Values: mean nearest-neighbour distance and density of 9 crystals of four elements, obtained from LDA calculations run in VASP. No calculation is needed for the mean atomic mass: the formula gives it.

```
crystal      structure  mean nearest-neighbour distance (Å)  density (g/cm³)  mean atomic mass (u)
BiAsTe2Se          R3m                                2.901            7.404                   124
Zr10SiSb6As      P-31m                                2.796            7.993                    97
K2SnBi2S6        P-31m                                2.723            4.626                    73
AlInSbAs          P3m1                                2.591            5.045                    85
RbGaCuP2         P-4m2                                2.546            4.029                    56
AlGaInAs3       Pmn2_1                                2.459            5.060                    73
Sr2HfNbO6       P4/mmm                                2.168            6.902                    54
Ti2VCN2         I4/mmm                                2.059            5.772                    31
Cd2GeSnO6           R3                                1.980            7.170                    51
```

Where the mean nearest-neighbour distance is larger, the mean atomic mass tends to be higher too. Compare K2SnBi2S6 and AlInSbAs: the mean nearest-neighbour distance is 2.723 Å against 2.591 Å, so larger for K2SnBi2S6, but the mean atomic mass of K2SnBi2S6, 73 u, is lower than the 85 u of AlInSbAs. Of all entries, BiAsTe2Se has the largest mean nearest-neighbour distance, at 2.901 Å, while Cd2GeSnO6 has the smallest, at 1.980 Å.